Lattice parameter c, volume per atom and lattice parameter b across crystals of space group Fmm2 that contain selenium, computed values

The table below lists the lattice parameter c, volume per atom and lattice parameter b of 7 crystals of space group Fmm2 that contain selenium, all calculated with PBE in GPAW.

| crystal | c (Å) | volume per atom (Å³) | b (Å) |
|---|---|---|---|
| FeCu2SnSe4 | 11.36 | 23.6 | 8.16 |
| Li3PSe2S2 | 10.37 | 21.7 | 8.20 |
| Mg2Zn2TeSe3 | 11.99 | 26.7 | 8.47 |
| Zn2Cd2TeSe3 | 12.21 | 27.8 | 8.57 |
| Zn2Hg2TeSe3 | 12.33 | 28.4 | 8.62 |
| Zn2Pb2TeSe3 | 13.64 | 32.4 | 8.91 |
| Ga2In2Te3Se | 12.04 | 30.1 | 11.92 |

The largest volume per atom belongs to Zn2Pb2TeSe3 (32.4 Å³), the smallest volume per atom to Li3PSe2S2 (21.7 Å³). A larger volume per atom is usually found in the crystals with a larger lattice parameter b, although not in every case. An example that breaks the trend is Li3PSe2S2, which has a larger lattice parameter b than FeCu2SnSe4 (8.20 Å and 8.16 Å) but a volume per atom that is smaller (21.7 Å³ and 23.6 Å³). Of the crystals in the table, 4 contain zinc. Their mean volume per atom is 28.8 Å³, while the others have a mean of 25.1 Å³. PBE usually gives volumes slightly larger than measured, and so densities that are slightly too low. Calculations of this kind do not tell us whether all of these crystals can actually be made. Some of them exist only on paper.